## Effective hole mass, effective electron mass and band gap of crystals that contain indium

Listed: effective hole mass, effective electron mass and band gap of 7 crystals that contain indium, computed with r2SCAN in GPAW. Mean atomic masses are taken from the formulas, not from the calculations.

| crystal | hole mass (mₑ) | electron mass (mₑ) | band gap (eV) | mean atomic mass (u) |
|---|---|---|---|---|
| AlGa5In2As8 (Cm) | 0.13 | 0.1 | 0.752 | 75.29 |
| AlIn2As3 (Imm2) | 0.13 | 0.1 | 0.813 | 80.23 |
| AlIn5N6 (R3) | 0.26 | 0.1 | 0.600 | 57.09 |
| AlIn3N4 (Pc) | 0.37 | 0.1 | 0.797 | 53.43 |
| In2O3 (Fdd2) | 1.15 | 0.2 | 1.194 | 55.53 |
| Al3InP4 (Amm2) | 0.33 | 0.3 | 1.706 | 39.96 |
| MgInBr3 (Pnma) | 0.96 | 0.5 | 2.258 | 75.77 |

Where the effective electron mass is larger, the effective hole mass is usually larger as well. The trend is not followed by Al3InP4 and AlIn3N4. The effective electron mass of Al3InP4 is larger (0.3 mₑ, against 0.1 mₑ for AlIn3N4), while the effective hole mass of Al3InP4, at 0.33 mₑ, is smaller than the 0.37 mₑ of AlIn3N4.